Listed below are 6 bromine-doped crystals that contain tellurium with their change in volume per atom and substitution energy. All values were calculated with rev-vdW-DF2 in Quantum ESPRESSO 7.5.

```
crystal	crystal structure	defect	change in volume (%)	substitution energy (eV)
TiMoTe3Se	P3m1	Br-doped, cell of 24 atoms	0.6	0.40
WMo3Te4S4	P3m1	Br-doped, cell of 36 atoms	-0.9	0.39
WTe2	P6_3/mmc	Br-doped, cell of 24 atoms	-0.6	0.09
GeBi2Te4	R-3m	Br-doped, cell of 28 atoms	0.2	-0.34
MoTeSe	Pm	Br-doped, cell of 24 atoms	1.2	-0.34
Ge2As2Te5	P-3m1	Br-doped, cell of 36 atoms	-0.3	-0.45
```

In this table, the substitution energy does not follow the change in volume per atom in any clear way. Of all crystals listed, Br-doped MoTeSe has the largest change in volume per atom, at 1.2 %, and Br-doped WMo3Te4S4 the smallest, at -0.9 %.

The defect energies are for neutral defects, with atoms exchanged with the pure elements.